For 14 crystals of space group Pm-3m that contain nitrogen, the lattice parameter a and elastic constant C44 were calculated with PET-MAD-S 1.6 in UPET 0.3.1 and collected in the table below.

| crystal | a (Å) | C44 (GPa) |
|---|---|---|
| Al3InN4 | 4.238 | 241.82 |
| La3AlN | 5.070 | 42.49 |
| Zr4C3N | 4.686 | 143.08 |
| Ti4C3N | 4.316 | 167.09 |
| Ga3InN4 | 4.348 | 185.29 |
| YSc3N | 4.630 | 52.98 |
| Y3InN4 | 4.849 | 115.14 |
| Hf4C3N | 4.612 | 152.42 |
| Sr3SbN | 5.178 | 36.62 |
| Zr4CN3 | 4.626 | 119.89 |
| InBi3N4 | 5.005 | 69.64 |
| Y3MgN | 4.868 | 57.70 |
| Hf3CdN4 | 4.565 | 119.90 |
| Sc3ZrN4 | 4.511 | 167.89 |

Of all entries, Sr3SbN had the largest lattice parameter a, at 5.178 Å, and Al3InN4 the smallest, at 4.238 Å. In most pairs of crystals, the one with the larger lattice parameter a had the lower elastic constant C44. An example that did not follow was Zr4C3N against Zr4CN3. The lattice parameter a was 4.686 Å for Zr4C3N and 4.626 Å for Zr4CN3, yet the elastic constant C44 of Zr4C3N (143.08 GPa) was higher than that of Zr4CN3 (119.89 GPa). A close match in lattice parameter a (4.630 Å for YSc3N, 4.612 Å for Hf4C3N) did not carry over to the elastic constant C44, which was 52.98 GPa and 152.42 GPa respectively.